## Overview of the calculated Young's modulus and density of crystals of space group P6_3/mmc

The Young's modulus and density reported here for 6 crystals of space group P6_3/mmc are calculated values. They were obtained with SIESTA, using vdW-DF-C09. The mean atomic mass is given for reference and is derived from the chemical formula alone.

| crystal | Young's modulus (GPa) | density (g/cm³) | mean atomic mass (u) |
|---|---|---|---|
| BN | 260.5 | 2.404 | 12 |
| SrGa2P2 | 110.3 | 4.302 | 58 |
| MoS2 | 118.0 | 5.120 | 53 |
| SrInSn | 54.6 | 5.806 | 107 |
| NbSe2 | 57.3 | 6.339 | 84 |
| NbTe2 | 65.1 | 7.242 | 116 |

In general, a higher mean atomic mass is accompanied by a lower Young's modulus. This trend is not followed by NbTe2 and SrInSn. For NbTe2, the mean atomic mass is 116 u and the Young's modulus is 65.1 GPa, while for SrInSn they are 107 u and 54.6 GPa. Thus the mean atomic mass of NbTe2 is higher, but its Young's modulus is higher. The Young's modulus ranges from 54.6 GPa for SrInSn to 260.5 GPa for BN.